### Results for crystals of three elements: Fermi velocities

Calculations with PBE in SIESTA 5.4.2 gave the Fermi velocities of 7 crystals of three elements. These values are collected in the table. The structures used here come from an earlier relaxation with PBE+D3(BJ). Mean atomic mass depends only on the formula. It is not a result of the calculations.

| crystal | structure | mean Fermi velocity (×10⁵ m/s) | mean atomic mass (u) |
|---|---|---|---|
| ScAuO2 | P4mm | 2.167 | 68.48 |
| GaAuO2 | P4mm | 2.219 | 74.67 |
| HfTeSe | P3m1 | 4.106 | 128.35 |
| AlAuO2 | P4/mmm | 2.165 | 63.99 |
| Pt2PBr | R3m | 3.644 | 125.26 |
| InAuO2 | P4mm | 5.135 | 85.95 |
| CuSnO2 | P4mm | 3.092 | 53.56 |

In most pairs of crystals, the one with the higher Fermi velocity also has the higher mean atomic mass. Check CuSnO2 and ScAuO2 for yourself. CuSnO2 has the higher Fermi velocity (3.092 ×10⁵ m/s, against 2.167 ×10⁵ m/s for ScAuO2), yet its mean atomic mass (53.56 u) is lower than that of ScAuO2 (68.48 u). The Fermi velocity is highest for InAuO2 and lowest for AlAuO2. The values are 5.135 ×10⁵ m/s and 2.165 ×10⁵ m/s.